## Results for films that contain lithium: surface energy, mean nearest-neighbour distance, band gap and ionisation energy

Below are the surface energy, mean nearest-neighbour distance, band gap and ionisation energy of 10 films that contain lithium. They were calculated, not measured. The method was PBE, and the program was GPAW.

```
crystal         crystal structure    film  surface energy (J/m²)  mean nearest-neighbour distance (Å)  band gap (eV)  ionisation energy (eV)
BaLi2Si(100)                 Pmmn   9.3 Å                  0.600                                2.783            0.4                     3.0
Li3Bi(10-11)             P6_3/mmc  11.2 Å                  0.609                                2.731            0.6                     3.3
LiAg3Br4(010)                C2/m   6.1 Å                  0.230                                2.648            1.4                     5.5
LiMgAs(110)          half-Heusler  11.0 Å                  0.654                                2.640            1.4                     4.6
Li2ICl(11-20)                R-3m   6.0 Å                  0.189                                2.584            3.5                     5.8
Li3P(11-20)              P6_3/mmc   4.2 Å                  0.578                                2.421            0.8                     3.1
Li2ScBiS4(010)               C2/m   3.8 Å                  0.362                                2.407            2.9                     5.8
Li4SeS(11-20)                R-3m   4.2 Å                  0.410                                2.406            3.2                     5.2
LiGaSe2(11-20)                R3m  10.1 Å                  0.207                                2.391            1.0                     5.6
LiCl(11-20)              wurtzite  13.7 Å                  0.200                                2.350            5.9                     7.6
```

No crystal in the table exceeds the ionisation energy of LiCl(11-20), which is 7.6 eV. None falls below that of BaLi2Si(100), which is 3.0 eV. The table shows a tendency. A larger band gap usually comes with a higher ionisation energy. Compare Li4SeS(11-20) with LiGaSe2(11-20). Li4SeS(11-20) has the larger band gap of the two, 3.2 eV against 1.0 eV. Its ionisation energy is still lower, 5.2 eV against 5.6 eV. This pair is an exception.